For this part of the work we calculated the elastic constant C11 and mean nearest-neighbour distance of 17 crystals of space group P-6m2, using PET-OMat-S as implemented in UPET 0.3.1, and the results are collected in the table below. Unlike the other columns, the mean atomic mass was not calculated but taken from the formula of each crystal.

| crystal | C11 (GPa) | mean nearest-neighbour distance (Å) | mean atomic mass (u) |
|---|---|---|---|
| LaY2 | 52.26 | 3.60 | 106 |
| Mg7Cd | 62.89 | 3.15 | 35 |
| MgZrHg6 | 64.03 | 3.05 | 165 |
| In2AgAuSn2 | 68.34 | 3.02 | 129 |
| AlCd3 | 72.49 | 3.01 | 91 |
| Rb2HfCdTe4 | 29.95 | 2.99 | 122 |
| In2CuAg | 77.34 | 2.84 | 100 |
| SrLiAs | 83.09 | 2.81 | 56 |
| Lu2AlAs3 | 120.49 | 2.79 | 100 |
| InPd4 | 144.38 | 2.77 | 108 |
| Al2AgPdSn2 | 98.51 | 2.73 | 84 |
| Cu6PtRh | 244.51 | 2.59 | 85 |
| Pd2Pt2SiGe | 145.97 | 2.57 | 117 |
| Ga6CuRu | 84.13 | 2.55 | 73 |
| Mn6SnBi | 204.75 | 2.45 | 82 |
| Ti4TaN5 | 518.77 | 2.16 | 44 |
| CrFeB4 | 428.76 | 1.88 | 25 |

The highest elastic constant C11 in the table belongs to Ti4TaN5 (518.77 GPa), and the lowest to Rb2HfCdTe4 (29.95 GPa). As the elastic constant C11 becomes higher, the mean nearest-neighbour distance generally becomes smaller, though a few crystals may depart from this pattern. The comparison between MgZrHg6 and Rb2HfCdTe4 runs the other way. Although the elastic constant C11 of MgZrHg6 is higher, at 64.03 GPa against 29.95 GPa, its mean nearest-neighbour distance is larger, at 3.05 Å against 2.99 Å. With an elastic constant C11 of 144.38 GPa against 84.13 GPa for Ga6CuRu, InPd4 too has the higher elastic constant C11 of its pair, and yet its mean nearest-neighbour distance, at 2.77 Å, is larger than the 2.55 Å found for Ga6CuRu.